The table below gives the minimum direct gaps of 9 crystals of space group P3m1, calculated with mBJ in VASP. The structures used here had already been relaxed with another method, PBEsol. One column is not a result of the calculations at all: the mean atomic mass is given by the formula.

| crystal | minimum direct gap (eV) | mean atomic mass (u) |
|---|---|---|
| Mg3ZnO4 | 3.959 | 25.29 |
| Al4GaInN6 | 2.268 | 31.38 |
| Al2GaInN4 | 2.111 | 36.82 |
| ZnGeN2 | 0.184 | 41.51 |
| ZnHgSeS | 1.047 | 94.25 |
| CdHg2S3 | 1.118 | 101.63 |
| Cd6Te5Se | 1.570 | 115.95 |
| CdHg2Se3 | 0.514 | 125.08 |
| CdHg2Te3 | 0.385 | 149.40 |

The minimum direct gap runs from 0.184 eV for ZnGeN2 up to 3.959 eV for Mg3ZnO4. A larger minimum direct gap usually goes with a lower mean atomic mass in this table. This is a tendency, and it has exceptions. Cd6Te5Se and ZnGeN2 run against this: Cd6Te5Se has the larger minimum direct gap (1.570 eV against 0.184 eV), yet its mean atomic mass is higher (115.95 u against 41.51 u). The series CdHg2S3 1.118 eV, CdHg2Se3 0.514 eV, CdHg2Te3 0.385 eV swaps one element for its heavier neighbour in the same group, and the minimum direct gap falls throughout. The mean minimum direct gap is 0.766 eV for the 4 crystals that contain mercury and 2.018 eV for all the others.